This table covers 8 crystals of space group P31m that contain antimony. Their density and mean nearest-neighbour distance were calculated in Quantum ESPRESSO at the PBEsol level. Mean atomic mass is set by the formula alone and is not a calculated quantity. Whether every one of these crystals can actually be made is not settled by such calculations. Some of them exist only on paper.

\begin{tabular}{lrrr}
\hline
crystal & density (g/cm³) & mean atomic mass (u) & mean nearest-neighbour distance (Å) \\
\hline
Al6Sb5As & 4.2 & 70 & 2.580 \\
Al6SbAs5 & 3.8 & 55 & 2.475 \\
B6Sb3AsP2 & 5.2 & 47 & 2.050 \\
AlGa5Sb6 & 5.4 & 92 & 2.642 \\
Sr3Al6In2CdSb3 & 4.6 & 75 & 2.796 \\
Al6SbAs3P2 & 3.4 & 48 & 2.426 \\
TiOsSb & 11.2 & 120 & 2.545 \\
AlGa2In3Sb6 & 5.4 & 103 & 2.699 \\
\hline
\end{tabular}

In this set, the mean nearest-neighbour distance is largest for Sr3Al6In2CdSb3 (2.796 Å) and smallest for B6Sb3AsP2 (2.050 Å). On the whole, entries whose mean atomic mass is higher also show a larger mean nearest-neighbour distance. Despite a mean atomic mass of 120 u, higher than the 75 u of Sr3Al6In2CdSb3, TiOsSb has a mean nearest-neighbour distance of 2.545 Å, which is smaller than the 2.796 Å of Sr3Al6In2CdSb3.